Volume per atom and density of crystals of four elements

The volume per atom and density given here for 8 crystals of four elements are results of PBEsol calculations carried out with GPAW. Unlike the other values, the mean atomic mass is obtained from the formula alone.

```json
[
  {"crystal": "CaYPS (P4/mmm)", "mean atomic mass (u)": 48.0, "volume per atom (Å³)": 22.157, "density (g/cm³)": 3.6},
  {"crystal": "HfTiSn2O6 (Fm-3m)", "mean atomic mass (u)": 56.0, "volume per atom (Å³)": 12.847, "density (g/cm³)": 7.2},
  {"crystal": "AlGa3As2P2 (Pmm2)", "mean atomic mass (u)": 56.0, "volume per atom (Å³)": 21.766, "density (g/cm³)": 4.3},
  {"crystal": "Ni3PtSi3Ge (Pm)", "mean atomic mass (u)": 66.0, "volume per atom (Å³)": 12.998, "density (g/cm³)": 8.4},
  {"crystal": "VCo2PtSi2 (P2_1/m)", "mean atomic mass (u)": 70.0, "volume per atom (Å³)": 12.054, "density (g/cm³)": 9.6},
  {"crystal": "KNa4AuSb2 (R-3m)", "mean atomic mass (u)": 71.4, "volume per atom (Å³)": 28.730, "density (g/cm³)": 4.1},
  {"crystal": "TiMnSi2Pb2 (C2/m)", "mean atomic mass (u)": 95.6, "volume per atom (Å³)": 19.144, "density (g/cm³)": 8.3},
  {"crystal": "LaFeBiO (P4/nmm)", "mean atomic mass (u)": 104.9, "volume per atom (Å³)": 20.343, "density (g/cm³)": 8.6}
]
```

Crystals with a higher density tend to have a smaller volume per atom. This does not hold for LaFeBiO and HfTiSn2O6. The density of LaFeBiO is higher, 8.6 g/cm³ against 7.2 g/cm³, while its volume per atom is larger, 20.343 Å³ against 12.847 Å³. The higher density of LaFeBiO despite its larger volume per atom follows from the mean atomic mass, which is 104.9 u for LaFeBiO and only 56.0 u for HfTiSn2O6. The heavier atoms more than make up for the extra volume. For the 3 crystals that contain silicon, the volume per atom averages 14.732 Å³. The remaining crystals average 21.169 Å³.